**Calculated band gap, effective hole mass, mean nearest-neighbour distance and effective electron mass for single layers that contain chlorine**

The band gap, effective hole mass, mean nearest-neighbour distance and effective electron mass of 6 single layers that contain chlorine were calculated with LDA, using CP2K 2026.2, and are collected in the table.

| crystal | band gap (eV) | hole mass (mₑ) | mean nearest-neighbour distance (Å) | electron mass (mₑ) |
|---|---|---|---|---|
| Ti2BrN2Cl | 0.50 | 0.2 | 2.145 | 0.172 |
| BiClO | 2.53 | 0.7 | 2.547 | 0.268 |
| ZnCdBr2Cl2 | 3.50 | 0.8 | 2.520 | 0.363 |
| Mg2ZnCl6 | 5.20 | 1.4 | 2.446 | 0.477 |
| ZrNCl | 1.90 | 3.1 | 2.306 | 0.579 |
| Cr2IBr3Cl2 | 1.32 | 3.6 | 2.409 | 2.081 |

The effective electron mass of Cr2IBr3Cl2, 2.081 mₑ, is the largest effective electron mass in the set. At the other end lies Ti2BrN2Cl, with 0.172 mₑ. The ranking by effective electron mass coincides with the ranking by effective hole mass for every crystal in the table.